### Density and mean nearest-neighbour distance across crystals of space group Pm

This brief covers 9 crystals of space group Pm. The density and mean nearest-neighbour distance in the table come from my PET-OMAD-S calculations in UPET 0.3.1. The mean atomic mass needs no calculation. It is fixed by the formula.

```
crystal        density (g/cm³)  mean atomic mass (u)  mean nearest-neighbour distance (Å)
BaSrTi2O6                5.642                 41.67                               2.0557
Sc2AlBP4                 2.759                 31.45                               2.2203
Ni8Si3Ge                 7.995                 52.20                               2.3107
AlIn3As3P                4.997                 78.40                               2.5071
Cd4SeS3                  5.080                 78.10                               2.5360
Zn2Hg4Te3SeS2            7.208                121.58                               2.5386
Ge3SnS4                  4.647                 58.10                               2.5489
Cu2AgGe                  9.191                 76.90                               2.5610
Pb4Te2SeS                7.769                149.38                               2.9352
```

Pb4Te2SeS has the largest mean nearest-neighbour distance here (2.9352 Å), while BaSrTi2O6 has the smallest (2.0557 Å). The mean atomic mass and the mean nearest-neighbour distance tend to rise together in this table. I note an exception in AlIn3As3P and Ge3SnS4. The mean atomic mass is 78.40 u for AlIn3As3P and 58.10 u for Ge3SnS4, and the mean nearest-neighbour distance is 2.5071 Å and 2.5489 Å, so the mean nearest-neighbour distance of AlIn3As3P is smaller.